**Films that contain selenium and their calculated electron affinity, surface energy and band gap**

For 9 films that contain selenium, the following table gives the electron affinity, surface energy and band gap as calculated with WC in SIESTA 5.4.2.

```
crystal,crystal structure,film,electron affinity (eV),surface energy (J/m²),band gap (eV)
Mg2Zn2SeS3(11-20),P3m1,9.8 Å,3.3,0.6,2.66
ZnCdTeSe(11-20),R3m,8.8 Å,3.8,0.4,1.65
CdSe(10-10),wurtzite,11.2 Å,4.4,0.3,1.29
SnPbSeS(11-20),R3m,12.6 Å,3.4,0.4,1.16
Sn2Sb2Se5(010),Cm,5.9 Å,3.7,0.2,1.05
GaCuSe2(110),I-42d,11.9 Å,4.2,0.5,0.99
ZnCu2GeSe2S2(010),Pmn2_1,13.2 Å,4.4,0.2,0.66
Ga2Se3(0001),R-3c,8.8 Å,5.5,0.0,0.49
TlCuSe2(110),I-42d,8.3 Å,4.8,0.4,0.24
```

- Mg2Zn2SeS3(11-20) has the largest band gap in the table, 2.66 eV, and TlCuSe2(110) has the smallest, 0.24 eV.
- Crystals with a larger band gap tend to have a smaller electron affinity, though the relation is not strict.
- ZnCdTeSe(11-20) and SnPbSeS(11-20) go against this tendency: ZnCdTeSe(11-20) has the larger band gap (1.65 eV against 1.16 eV), yet its electron affinity is larger (3.8 eV against 3.4 eV).
- Averaged over the 3 crystals that contain zinc, the band gap is 1.66 eV, compared with 0.87 eV for the rest.